For each of 9 crystals that contain niobium, the table gives the minimum optical phonon frequency, Young's modulus and bulk modulus as calculated with MACE-MPA-0 in MACE.

```json
[
  {"crystal": "Li2NbBiO6", "structure": "R-3", "min. optical phonon at Γ (cm⁻¹)": 118.7, "Young's modulus (GPa)": 171.57, "bulk modulus (GPa)": 118.70},
  {"crystal": "NbGaP", "structure": "P-62m", "min. optical phonon at Γ (cm⁻¹)": 91.3, "Young's modulus (GPa)": 71.09, "bulk modulus (GPa)": 152.58},
  {"crystal": "HfNb5N6", "structure": "P-6m2", "min. optical phonon at Γ (cm⁻¹)": 82.3, "Young's modulus (GPa)": 461.40, "bulk modulus (GPa)": 343.01},
  {"crystal": "NbAl5Rh4", "structure": "P4/mmm", "min. optical phonon at Γ (cm⁻¹)": 73.7, "Young's modulus (GPa)": 236.47, "bulk modulus (GPa)": 188.64},
  {"crystal": "Zr4NbN5", "structure": "R-3m", "min. optical phonon at Γ (cm⁻¹)": 70.8, "Young's modulus (GPa)": 299.65, "bulk modulus (GPa)": 259.76},
  {"crystal": "HfTaNb4N6", "structure": "P3m1", "min. optical phonon at Γ (cm⁻¹)": 66.1, "Young's modulus (GPa)": 432.29, "bulk modulus (GPa)": 376.81},
  {"crystal": "Nb2GeO6", "structure": "R3", "min. optical phonon at Γ (cm⁻¹)": 36.1, "Young's modulus (GPa)": 81.58, "bulk modulus (GPa)": 53.71},
  {"crystal": "TiNb3O8", "structure": "Pmmm", "min. optical phonon at Γ (cm⁻¹)": -89.3, "Young's modulus (GPa)": 197.13, "bulk modulus (GPa)": 218.15},
  {"crystal": "Na2TaNbO6", "structure": "Fm-3m", "min. optical phonon at Γ (cm⁻¹)": -116.8, "Young's modulus (GPa)": 252.51, "bulk modulus (GPa)": 182.55}
]
```

Within this set, the minimum optical phonon frequency gives no useful indication of the Young's modulus. The minimum optical phonon frequency ranges from -116.8 cm⁻¹ for Na2TaNbO6 to 118.7 cm⁻¹ for Li2NbBiO6.

Phonon frequencies below zero in the table represent imaginary modes. Any such mode shows that the structure in this form is not stable.